### Calculated values of formation energy and density of states near the Fermi level across crystals of space group Pmn2_1

Using SIESTA at the PBE level, we calculated the formation energy and density of states near the Fermi level of 9 crystals of space group Pmn2_1. The results are tabulated below. The mean atomic mass is derived from the formula alone and is included for reference.

<table>
<tr><th>crystal</th><th>formation energy (eV/atom)</th><th>mean atomic mass (u)</th><th>DOS within 0.2 eV of the Fermi level (states/eV per atom)</th></tr>
<tr><td>Al2NiPt</td><td>-0.7527</td><td>77</td><td>0.35</td></tr>
<tr><td>ScNbB2</td><td>-0.6635</td><td>40</td><td>0.59</td></tr>
<tr><td>CoPdGe2</td><td>-0.2217</td><td>78</td><td>0.47</td></tr>
<tr><td>Pt2SiGe</td><td>-0.5230</td><td>123</td><td>0.25</td></tr>
<tr><td>ZrVN</td><td>-1.1170</td><td>52</td><td>0.62</td></tr>
<tr><td>CoAuSi2</td><td>-0.0697</td><td>78</td><td>0.39</td></tr>
<tr><td>HfTiN</td><td>-1.3660</td><td>80</td><td>0.47</td></tr>
<tr><td>ZrHfN</td><td>-1.3699</td><td>95</td><td>0.46</td></tr>
<tr><td>ZrRuN</td><td>-0.6993</td><td>69</td><td>0.57</td></tr>
</table>

Crystals with a higher mean atomic mass generally have a lower density of states near the Fermi level, although the trend is not without exceptions. For HfTiN and Al2NiPt the pattern is reversed: HfTiN has the higher mean atomic mass (80 u vs 77 u) but the higher density of states near the Fermi level (0.47 states/eV per atom vs 0.35 states/eV per atom).